**Table of crystals with the zinc-blende structure with computed mean nearest-neighbour distance and density**

Here we have 11 crystals with the zinc-blende structure. Their mean nearest-neighbour distance and density were computed with PET-OMAD-S, using UPET 0.3.1. Unlike the other columns, the mean atomic mass needs no calculation, since the formula fixes it.

```
crystal  mean nearest-neighbour distance (Å)  mean atomic mass (u)  density (g/cm³)
ZrC                                     2.19                    52            5.335
CdO                                     2.19                    64            6.584
GaP                                     2.35                    50            4.159
GaAs                                    2.45                    72            5.287
InSi                                    2.60                    71            4.373
AuBr                                    2.64                   138            8.126
NaS                                     2.70                    28            1.508
InS                                     2.70                    73            4.020
ScTe                                    2.78                    86            4.326
KC                                      2.78                    26            1.277
CsCl                                    3.33                    84            2.461
```

As a rule, crystals with a larger mean nearest-neighbour distance here have a lower density, though not every pair follows it. Look at AuBr and GaP to see that the rule is not strict: AuBr has a larger mean nearest-neighbour distance (2.64 Å against 2.35 Å), but a higher density (8.126 g/cm³ against 4.159 g/cm³). The same thing happens with ScTe and NaS. Here ScTe has the larger mean nearest-neighbour distance, 2.78 Å against 2.70 Å, yet its density is higher: 4.326 g/cm³ for ScTe and 1.508 g/cm³ for NaS. For InSi the mean nearest-neighbour distance is 2.60 Å, for AuBr it is 2.64 Å, which is nearly the same. The density, however, is 4.373 g/cm³ for InSi and 8.126 g/cm³ for AuBr.